### Computed Fermi velocity, net spin moment per atom and density of states near the Fermi level of crystals that contain iron

Below are 19 crystals that contain iron with their Fermi velocity, net spin moment per atom and density of states near the Fermi level. The values were calculated with LAK, using VASP. The crystal structures had been relaxed with PBEsol before these calculations.

| crystal | structure | mean Fermi velocity (×10⁵ m/s) | net moment per atom (μB) | DOS within 0.2 eV of the Fermi level (states/eV per atom) |
|---|---|---|---|---|
| FeNiSbI | P3m1 | 3.1 | 0.54 | 0.77 |
| FeAgO2 | R-3m | 1.9 | 0.58 | 0.78 |
| InFeMo | I4mm | 4.3 | 0.65 | 0.51 |
| MgFeO2 | P4/mmm | 4.9 | 0.88 | 0.22 |
| FePbO2 | P4/mmm | 3.6 | 0.91 | 0.24 |
| AlFePtRh | Pmmm | 3.5 | 1.01 | 0.57 |
| FePd3 | C2/m | 4.2 | 1.04 | 0.69 |
| FeRu2Sn | Heusler | 5.0 | 1.12 | 0.44 |
| FeNi2Pt | Cmmm | 4.3 | 1.28 | 0.57 |
| FeNi2Pt | P2/m | 4.0 | 1.28 | 0.60 |
| FeCoNiPd | Pmmm | 5.8 | 1.48 | 0.39 |
| FeCoPdRh | Pmmm | 5.1 | 1.59 | 0.55 |
| FeCo2Pt | P-6m2 | 5.7 | 1.71 | 0.43 |
| FePd | P4/mmm | 5.7 | 1.71 | 0.53 |
| FeNi | R-3m | 4.1 | 1.76 | 0.73 |
| Fe3Sn | Fm-3m | 3.4 | 1.91 | 0.81 |
| FeCo | Cmmm | 6.0 | 2.34 | 0.44 |
| Fe3Co | R-3m | 6.5 | 2.44 | 0.30 |
| MnFe3 | R-3m | 4.2 | 2.74 | 0.63 |

In most cases, the crystal with the higher Fermi velocity has the lower density of states near the Fermi level. Compare FeCoPdRh with FePbO2: Fermi velocity 5.1 ×10⁵ m/s against 3.6 ×10⁵ m/s, density of states near the Fermi level 0.55 states/eV per atom against 0.24 states/eV per atom. The Fermi velocity of FeCoPdRh is higher, and still its density of states near the Fermi level is higher. A further exception is FeCo compared with MgFeO2. FeCo has the higher Fermi velocity (6.0 ×10⁵ m/s versus 4.9 ×10⁵ m/s), while its density of states near the Fermi level of 0.44 states/eV per atom is higher than that of MgFeO2, which is 0.22 states/eV per atom. The Fermi velocity ranges from 1.9 ×10⁵ m/s for FeAgO2 to 6.5 ×10⁵ m/s for Fe3Co. Of the crystals, 5 contain cobalt. Their mean Fermi velocity is 5.8 ×10⁵ m/s, that of the others 4.0 ×10⁵ m/s.